Calculated density and volume per atom for crystals of space group P-43m

The table lists the density and volume per atom of 15 crystals of space group P-43m, calculated with SevenNet-l3i5 in SevenNet. Unlike the other columns, the mean atomic mass is not calculated but taken from the formula.

| crystal | mean atomic mass (u) | density (g/cm³) | volume per atom (Å³) |
|---|---|---|---|
| B4PN3 | 14.5 | 3.42 | 7.05 |
| Zr4H7O | 32.3 | 5.45 | 9.86 |
| B4P3N | 18.8 | 3.06 | 10.18 |
| Mo3SiC4 | 45.5 | 6.23 | 12.12 |
| MnCoS | 48.6 | 6.20 | 13.03 |
| V4Fe4BiAs3 | 71.7 | 7.91 | 15.05 |
| ZnCd3O4 | 58.3 | 6.12 | 15.83 |
| Cu4BrN | 58.0 | 5.35 | 18.00 |
| In4AsN3 | 72.0 | 6.39 | 18.73 |
| Si4Ge3C | 42.8 | 3.79 | 18.73 |
| Al4As3N | 43.3 | 3.69 | 19.48 |
| Cu3SbS4 | 55.1 | 4.29 | 21.34 |
| ZnCd3S4 | 66.4 | 4.49 | 24.56 |
| Zn4Te3O | 82.5 | 5.54 | 24.72 |
| CdPtPb | 171.6 | 11.48 | 24.82 |

A higher density mostly goes with a higher mean atomic mass in this table. The tendency does not hold for Mo3SiC4 and ZnCd3S4: Mo3SiC4 has the higher density, 6.23 g/cm³ against 4.49 g/cm³, but a lower mean atomic mass, 45.5 u against 66.4 u. Density is mean atomic mass over volume per atom. So even though ZnCd3S4 has heavier atoms than Mo3SiC4, their larger volume, 24.56 Å³ per atom against 12.12 Å³, makes it the less dense of the two.